### Minimum direct gap and effective electron mass of crystals that contain scandium

Here are the calculated minimum direct gap and effective electron mass of 8 crystals that contain scandium. Method: LDA, run in Quantum ESPRESSO 7.5. All crystal structures had been relaxed with PBE before these calculations.

<table>
<tr><th>crystal</th><th>minimum direct gap (eV)</th><th>electron mass (mₑ)</th></tr>
<tr><td>YScSi2O7 (C2)</td><td>4.7</td><td>1.9</td></tr>
<tr><td>ScInN2 (R-3m)</td><td>2.3</td><td>0.7</td></tr>
<tr><td>ScTaPb2O6 (Amm2)</td><td>2.8</td><td>0.4</td></tr>
<tr><td>ScAlGa2O6 (Cm)</td><td>2.7</td><td>0.3</td></tr>
<tr><td>ScSbO4 (Cmmm)</td><td>1.3</td><td>0.3</td></tr>
<tr><td>ScGa3O6 (P-3m1)</td><td>2.1</td><td>0.3</td></tr>
<tr><td>ScAl2InN4 (P3m1)</td><td>1.6</td><td>0.3</td></tr>
<tr><td>YScIn2N4 (Fmmm)</td><td>1.3</td><td>0.2</td></tr>
</table>

YScSi2O7 has the largest effective electron mass, at 1.9 mₑ. YScIn2N4 has the smallest effective electron mass, at 0.2 mₑ. A larger effective electron mass tends to go with a larger minimum direct gap. ScInN2 is an exception. Its effective electron mass is larger than that of ScTaPb2O6 (0.7 mₑ against 0.4 mₑ), but its minimum direct gap is smaller (2.3 eV against 2.8 eV).